## Calculated mean nearest-neighbour distance, density and formation energy of crystals of three elements

This table covers 13 crystals of three elements. The columns give mean nearest-neighbour distance, density and formation energy, calculated with LDA in Quantum ESPRESSO 7.5. The mean atomic mass comes from the formula, not from the calculations.

| crystal | structure | mean nearest-neighbour distance (Å) | mean atomic mass (u) | density (g/cm³) | formation energy (eV/atom) |
|---|---|---|---|---|---|
| CaMgCl4 | P4/mmm | 2.7345 | 34.36 | 2.651 | -2.2032 |
| MgGeAs2 | I-42d | 2.4618 | 61.69 | 4.270 | -0.2404 |
| B2SbN | P-6m2 | 1.9099 | 39.35 | 4.397 | 1.5308 |
| MgGeN2 | P3m1 | 1.8610 | 31.24 | 4.454 | -0.6712 |
| Li2NbSe2 | P-4m2 | 2.5149 | 52.95 | 4.488 | -0.5970 |
| GaInSb2 | P3m1 | 2.6735 | 107.02 | 5.815 | -0.0790 |
| In2SbAs | R3m | 2.6570 | 106.58 | 5.828 | -0.1192 |
| La2ScTi | Pmm2 | 3.1199 | 92.66 | 6.148 | 0.2857 |
| ZnSnN2 | R3m | 2.0198 | 53.03 | 6.699 | -0.1237 |
| LaAlO3 | cubic perovskite | 2.0273 | 42.78 | 6.765 | -3.7293 |
| Pb3TeSe2 | P-3m1 | 3.0500 | 151.19 | 8.650 | -0.4688 |
| W2MoGe6 | C222 | 2.6199 | 99.93 | 11.376 | -0.0310 |
| YInAu4 | F-43m | 2.8835 | 165.27 | 14.345 | -0.4782 |

Sorted by density, the crystals show a mostly rising mean atomic mass. A crystal with a higher density usually has a higher mean atomic mass. Compare LaAlO3 and GaInSb2. For LaAlO3, the density is 6.765 g/cm³, for GaInSb2 it is 5.815 g/cm³. So the density of LaAlO3 is higher. But the mean atomic mass of LaAlO3, 42.78 u, is lower than that of GaInSb2, 107.02 u. Why is GaInSb2 less dense than LaAlO3, with heavier atoms? Its volume per atom is larger, 30.6 Å³ against 10.5 Å³. Since density is mean atomic mass over volume per atom, this fully explains it. A further exception follows. MgGeN2 has a higher density than MgGeAs2 (4.454 g/cm³ against 4.270 g/cm³). Its mean atomic mass is lower (31.24 u against 61.69 u). MgGeAs2 is less dense than MgGeN2 although its atoms are heavier. They take up more room (24.0 Å³ per atom against 11.6 Å³). That is the whole reason, since density is mean atomic mass over volume per atom. Of the crystals in the table, 3 contain magnesium. Mean density of this group: 3.792 g/cm³. Mean density of the others: 7.451 g/cm³. With LDA, calculated volumes usually fall slightly below measured ones. The densities come out slightly high.